## Overview of crystals of space group C2/m with calculated band gaps

The values in this table come from PBE+D3 calculations in Quantum ESPRESSO and cover the band gaps of 9 crystals of space group C2/m. The crystal structures come from a prior relaxation with PBE+D3(BJ). The calculations do not produce the mean atomic mass. It comes directly from the chemical formula.

| crystal | mean atomic mass (u) | band gap (eV) |
|---|---|---|
| SbBr3 | 90.4 | 2.18 |
| InS | 73.4 | 0.79 |
| Sb2Te3 | 125.3 | 0.00 |
| SnSeS | 76.6 | 0.71 |
| AlCl3 | 33.3 | 5.10 |
| ZnSiO3 | 28.3 | 3.09 |
| LiBiCl4 | 59.6 | 2.84 |
| Sb2S3 | 67.9 | 0.79 |
| ZnCdCl4 | 53.3 | 3.65 |

The largest band gap belongs to AlCl3 (5.10 eV), the smallest to Sb2Te3 (0.00 eV). A larger band gap tends to go with a lower mean atomic mass in this table. The tendency does not hold between SbBr3 and InS: the band gap is 2.18 eV for SbBr3 and 0.79 eV for InS, but the mean atomic mass is 90.4 u for SbBr3 and 73.4 u for InS, so SbBr3 has the higher mean atomic mass. Among the 3 crystals that contain chlorine, the mean band gap is 3.86 eV, against 1.26 eV for all other entries.